**Extinction coefficient at 193 nm and band gap for crystals of space group R-3**

Calculated values of extinction coefficient at 193 nm and band gap follow for 6 crystals of space group R-3. Method: r2SCAN. Program: VASP.

```
crystal,extinction coefficient at 193 nm,band gap (eV)
ZrPdF6,0.2,0.00
Mn3TeO6,0.7,0.61
Ba2BiSbO6,0.8,2.30
LiVO3,1.2,2.90
La2AlInO6,1.0,4.90
La2ScAlO6,1.0,4.92
```

The tendency is for the extinction coefficient at 193 nm to be higher in crystals whose band gap is larger. Not every pair follows the tendency. La2ScAlO6 has a larger band gap than LiVO3 (4.92 eV and 2.90 eV), but its extinction coefficient at 193 nm is lower (1.0 and 1.2).